Films with (11-20) faces compared by electron affinity, ionisation energy and minimum direct gap

The following table collects calculated electron affinity, ionisation energy and minimum direct gap for 13 films with (11-20) faces. We obtain them with LDA in CP2K 2026.2. A relaxation with PBEsol precedes these calculations and supplies the structures.

| crystal | crystal structure | film | electron affinity (eV) | ionisation energy (eV) | minimum direct gap (eV) |
|---|---|---|---|---|---|
| NaSnN(11-20) | P6_3mc | 5.0 Å | 3.52 | 3.879 | 0.38 |
| PbS(11-20) | NiAs type | 8.1 Å | 3.90 | 4.679 | 0.99 |
| SnPb2Se3(11-20) | P-3m1 | 8.5 Å | 4.02 | 4.709 | 0.81 |
| Al4C3(11-20) | R-3m | 5.0 Å | 4.54 | 4.742 | 0.38 |
| Pb5Te2S3(11-20) | R-3m | 8.6 Å | 3.92 | 4.919 | 1.07 |
| Ga2InSbAs2(11-20) | P3m1 | 6.3 Å | 4.76 | 4.919 | 0.45 |
| Ga3In2As5(11-20) | R3m | 8.2 Å | 4.02 | 5.014 | 1.00 |
| AlInSbAs(11-20) | P3m1 | 8.7 Å | 4.03 | 5.189 | 1.16 |
| Al3In2As5(11-20) | R3m | 8.3 Å | 4.16 | 5.289 | 1.38 |
| ZnGeN2(11-20) | R3m | 9.5 Å | 5.38 | 5.681 | 0.31 |
| Ga3AlN4(11-20) | P3m1 | 7.9 Å | 4.18 | 6.079 | 1.90 |
| MgTe(11-20) | wurtzite | 11.4 Å | 3.64 | 6.156 | 2.51 |
| AgHF2(11-20) | R-3m | 5.5 Å | 4.47 | 6.218 | 1.75 |

The minimum direct gap ranges from 0.31 eV for ZnGeN2(11-20) to 2.51 eV for MgTe(11-20). The minimum direct gap and the ionisation energy tend to rise together: a larger minimum direct gap usually comes with a higher ionisation energy. Compare PbS(11-20) with ZnGeN2(11-20): the minimum direct gap is 0.99 eV for PbS(11-20) and 0.31 eV for ZnGeN2(11-20), while the ionisation energy is 4.679 eV and 5.681 eV. So the crystal with the larger minimum direct gap here has the lower ionisation energy.